Listed below are the maximum zone-centre phonon frequency without LO shift, minimum optical phonon frequency and density of 16 crystals of space group I-4m2, as calculated using PBEsol and the Quantum ESPRESSO code.

```
crystal     max. phonon at Γ, no LO shift (cm⁻¹)  min. optical phonon at Γ (cm⁻¹)  density (g/cm³)
ZrSi2SnO8                                  991.2                              130             5.05
HfPtRuSi2                                  575.9                               83            11.60
Zn2BeSeS2                                  544.0                               72             4.26
Al2GaSbP2                                  413.5                               71             3.71
AlIn2P3                                    406.8                               63             4.11
Al2InAs3                                   368.1                               61             4.45
Zn2CdS3                                    317.6                               60             4.49
AlGa2Sb2P                                  351.9                               54             4.75
Al2BSb3                                    502.4                               53             4.74
In3As2P                                    297.4                               48             5.34
AlIn2Sb2P                                  327.8                               48             4.98
GaIn2Sb2P                                  285.6                               43             5.41
BeCd2Te2Se                                 450.6                               39             5.62
AlIn2Sb3                                   304.2                               38             5.28
GaIn2Sb3                                   201.1                               37             5.67
Cd5Te3Se2                                  178.3                               29             5.75
```

Among the crystals considered, ZrSi2SnO8 has the highest minimum optical phonon frequency (130 cm⁻¹) and Cd5Te3Se2 the lowest (29 cm⁻¹). Crystals with a higher minimum optical phonon frequency tend to have a higher maximum zone-centre phonon frequency without LO shift as well. An exception is Zn2CdS3: its minimum optical phonon frequency (60 cm⁻¹) is higher than that of BeCd2Te2Se (39 cm⁻¹), yet its maximum zone-centre phonon frequency without LO shift (317.6 cm⁻¹) is lower than that of BeCd2Te2Se (450.6 cm⁻¹).